# Crystals of space group Pmm2 and their density and volume per atom

This table covers 16 crystals of space group Pmm2. Their density and volume per atom were calculated with MACE-MPA-0 using MACE. Mean atomic masses in the table come directly from the formulas, not from the calculations.

| crystal | mean atomic mass (u) | density (g/cm³) | volume per atom (Å³) |
|---|---|---|---|
| GeBi2Te2Se2 | 129.10 | 6.684 | 32.1 |
| AlIn2BAs4 | 70.89 | 4.920 | 23.9 |
| Al3BSb2As2 | 60.64 | 4.252 | 23.7 |
| YGaIn2As4 | 85.99 | 6.192 | 23.1 |
| Al3Ga3As5N | 56.56 | 4.405 | 21.3 |
| ScIn5N6 | 58.59 | 6.101 | 15.9 |
| Ni6Ag2BiSb | 89.86 | 9.360 | 15.9 |
| Mn2FePd4Pt | 98.31 | 10.971 | 14.9 |
| FeRuBi2O6 | 67.09 | 7.622 | 14.6 |
| Ti4TeO7 | 35.92 | 4.229 | 14.1 |
| MnFe2Ni5Pd4 | 73.81 | 9.427 | 13.0 |
| Co5Re3 | 106.66 | 14.217 | 12.5 |
| Fe2CoNi4Pt | 75.06 | 10.482 | 11.9 |
| TaNb3C2N2 | 63.96 | 9.594 | 11.1 |
| Ta2WMoC4 | 86.22 | 13.219 | 10.8 |
| LiInSi2O6 | 27.39 | 4.273 | 10.6 |

- The density ranges from 4.229 g/cm³ for Ti4TeO7 to 14.217 g/cm³ for Co5Re3.
- A higher mean atomic mass goes, on the whole, with a higher density.
- Compared with Fe2CoNi4Pt, GeBi2Te2Se2 has a higher mean atomic mass, 129.10 u against 75.06 u. Even so, its density of 6.684 g/cm³ is lower than that of Fe2CoNi4Pt, 10.482 g/cm³.
- The lower density of GeBi2Te2Se2 compared with Fe2CoNi4Pt, despite its heavier atoms, comes from the volume per atom, which is 32.1 Å³ for GeBi2Te2Se2 and 11.9 Å³ for Fe2CoNi4Pt. Since density is the mean atomic mass divided by this volume, the volume difference decides the result.
- Close in mean atomic mass at 85.99 u and 86.22 u, YGaIn2As4 and Ta2WMoC4 stand well apart in density, at 6.192 g/cm³ and 13.219 g/cm³.
- Split by whether they contain aluminium, the crystals give mean densities of 4.526 g/cm³ for the 3 that do and 8.644 g/cm³ for the others.